**Computed band gap, electron affinity, mean nearest-neighbour distance and ionisation energy of films that contain boron**

The values of band gap, electron affinity, mean nearest-neighbour distance and ionisation energy in the table come from PBE calculations in GPAW 26.7.0 on 15 films that contain boron.

```
crystal         crystal structure                   film  band gap (eV)  electron affinity (eV)  mean nearest-neighbour distance (Å)  ionisation energy (eV)
BN(11-20)                wurtzite                  5.1 Å          3.928                    2.65                                 1.47                   6.575
AlB2N3(010)                    Cm                  6.6 Å          2.143                    2.84                                 1.54                   4.984
Al2B3As5(100)                  C2                  8.2 Å          0.759                    3.85                                 2.19                   4.609
CuBS2(110)                  I-42d                  7.1 Å          1.451                    3.89                                 1.98                   5.345
CaPbB4C4(100)                I422                 10.8 Å          0.591                    4.05                                 1.74                   4.637
GaBSb2(11-20)                 R3m                  4.1 Å          0.907                    4.12                                 2.32                   5.023
Al3B2P5(100)                 Imm2                  3.6 Å          1.438                    4.20                                 2.06                   5.636
In2BAs3(11-20)               P3m1                  6.1 Å          0.298                    4.26                                 2.32                   4.557
B6P(0001)                    R-3m                  7.9 Å          1.256                    4.26                                 1.73                   5.519
InBP2(11-20)                  R3m                  7.4 Å          0.598                    4.40                                 2.10                   4.994
AlBAs2(11-20)                 R3m                  9.3 Å          0.433                    4.49                                 2.17                   4.923
BSb(110)              zinc blende                  9.3 Å          0.148                    4.56                                 2.24                   4.706
B2SbP(110)                      –  8 Å, P at the surface          0.152                    4.75                                 2.05                   4.897
BAs(110)              zinc blende                 11.9 Å          0.200                    4.92                                 2.06                   5.119
NbBO4(110)               I4_1/amd                  4.4 Å          2.495                    5.34                                 1.59                   7.831
```

The ionisation energy ranges from 4.557 eV for In2BAs3(11-20) to 7.831 eV for NbBO4(110). Crystals with a higher ionisation energy mostly have a larger band gap as well.

BAs(110) and Al2B3As5(100) run against this tendency: BAs(110) has the higher ionisation energy of the two (5.119 eV against 4.609 eV), yet its band gap, 0.200 eV, is smaller than that of Al2B3As5(100), 0.759 eV. The comparison of B6P(0001) with AlB2N3(010) gives a further exception. With 5.519 eV against 4.984 eV, B6P(0001) has the higher ionisation energy, while its band gap of 1.256 eV is smaller than the 2.143 eV of AlB2N3(010). AlB2N3(010) and AlBAs2(11-20) have nearly the same ionisation energy (4.984 eV and 4.923 eV) but clearly different values of the band gap (2.143 eV and 0.433 eV).